### A table of volume per atom, minimum optical phonon frequency and maximum zone-centre phonon frequency without LO shift for crystals of two elements

For 10 crystals of two elements, the volume per atom, minimum optical phonon frequency and maximum zone-centre phonon frequency without LO shift were calculated with optB86b-vdW in VASP, and the results are collected below.

| crystal | structure | volume per atom (Å³) | min. optical phonon at Γ (cm⁻¹) | max. phonon at Γ, no LO shift (cm⁻¹) |
|---|---|---|---|---|
| In2Sn | antifluorite | 30.98 | 88.72 | 103.00 |
| ThBi | NiAs type | 34.50 | 80.28 | 125.07 |
| HfSe2 | CdI2 type | 24.85 | 93.97 | 215.89 |
| CdS | wurtzite | 25.44 | 41.13 | 290.49 |
| PtS2 | CdI2 type | 18.21 | 290.31 | 328.52 |
| LiAl | Fd-3m | 16.06 | 268.91 | 363.27 |
| SiGe3 | P3m1 | 22.86 | 55.64 | 382.59 |
| SnO | P4/nmm | 17.67 | 111.97 | 448.85 |
| TaN | NiAs type | 10.65 | 118.33 | 666.47 |
| TaC | P6_3/mmc | 13.09 | 172.34 | 703.28 |

At 290.31 cm⁻¹, the minimum optical phonon frequency of PtS2 is the highest in the table. At the other end stands CdS, whose minimum optical phonon frequency of 41.13 cm⁻¹ is the lowest. Crystals with a higher minimum optical phonon frequency tend to have a smaller volume per atom.

One exception is PtS2, which has a higher minimum optical phonon frequency than TaN (290.31 cm⁻¹ against 118.33 cm⁻¹) but a larger volume per atom (18.21 Å³ against 10.65 Å³). In2Sn and SiGe3 likewise break the trend: In2Sn has the higher minimum optical phonon frequency (88.72 cm⁻¹ against 55.64 cm⁻¹), yet its volume per atom of 30.98 Å³ is larger than the 22.86 Å³ found for SiGe3.